We calculated the maximum atomic spin moments of 11 crystals of four elements with HSE03, running the calculations in the unnamed code. The table gathers the results. The structures used here were relaxed beforehand with PBE, another method. The mean atomic mass is listed for convenience. It is taken from the formula, not from the calculations.

| crystal | mean atomic mass (u) | max. spin moment of an atom (μB) |
|---|---|---|
| CaMnBiAs (I4/mmm) | 94.73 | 4.125 |
| FeCuSeO (P3m1) | 53.59 | 3.600 |
| YTiTa2O8 (C2) | 52.22 | 0.772 |
| La2AlRuO6 (I4/m) | 50.19 | 0.608 |
| BaCu2GeO4 (P-3m1) | 50.13 | 0.223 |
| HfV2WO8 (P2) | 49.35 | 1.532 |
| Sr2RuSnO6 (I4/m) | 49.10 | 1.202 |
| HfTiV2O8 (P2) | 38.02 | 0.827 |
| LiLaVO4 (P4/nmm) | 37.26 | 0.740 |
| AlCo4SiO8 (F-43m) | 29.91 | 2.772 |
| TiVP4O14 (P1) | 22.33 | 0.814 |

For maximum atomic spin moment, the table runs from 0.223 μB for BaCu2GeO4 up to 4.125 μB for CaMnBiAs. Plotting maximum atomic spin moment against mean atomic mass for these crystals would give no clear trend.